For 10 crystals that contain fluorine, the bulk modulus and effective hole mass were calculated with r2SCAN using VASP, and the results are collected in the following table.

| crystal | structure | bulk modulus (GPa) | hole mass (mₑ) |
|---|---|---|---|
| Sr4H3F5 | P-43m | 59.72 | 4.8 |
| K3TeF | Pm-3m | 23.51 | 0.8 |
| CaF2 | Pnma | 87.71 | 2.3 |
| Sr4H7F | P-43m | 41.17 | 0.5 |
| CaF2 | fluorite | 90.84 | 2.0 |
| Ca3PbF8 | Pm-3m | 86.75 | 2.3 |
| Rb2KAsF6 | Fm-3m | 39.50 | 2.1 |
| HgF2 | fluorite | 104.79 | 2.6 |
| BiF3 | ReO3 type | 76.10 | 0.3 |
| Cs2MnF6 | Fm-3m | 20.74 | 5.0 |

Judging from these values, bulk modulus and effective hole mass are not related in any evident manner. Cs2MnF6 has the largest effective hole mass in the table, 5.0 mₑ, and BiF3 the smallest effective hole mass, 0.3 mₑ.